**Poisson's ratio, volume per atom and longitudinal speed of sound of crystals of space group P4/mmm**

The following table gives Poisson's ratio, volume per atom and longitudinal speed of sound for 7 crystals of space group P4/mmm, as calculated by GPAW 26.7.0 at the PBE level.

```
crystal    Poisson's ratio  volume per atom (Å³)  longitudinal speed of sound (km/s)
AgPt                0.3778                 16.53                               3.735
PdPt                0.3758                 15.40                               4.193
TaCu                0.3573                 15.19                               4.332
RbKCl2              0.3003                 29.84                               3.289
KNaTa2O6            0.2498                 12.85                               7.156
BaSrZr2O6           0.2495                 14.76                               6.946
Sr2AsH              0.2175                 26.69                               4.213
```

Among the crystals listed, volume per atom is largest for RbKCl2 and smallest for KNaTa2O6, with 29.84 Å³ and 12.85 Å³ respectively. The data show a general tendency for volume per atom to fall as longitudinal speed of sound rises. Sr2AsH and AgPt do not follow this tendency. The longitudinal speed of sound of Sr2AsH is higher (4.213 km/s vs. 3.735 km/s), yet its volume per atom is larger than that of AgPt (26.69 Å³ vs. 16.53 Å³). PdPt and Sr2AsH have nearly the same longitudinal speed of sound (4.193 km/s and 4.213 km/s) but clearly different volume per atom (15.40 Å³ and 26.69 Å³).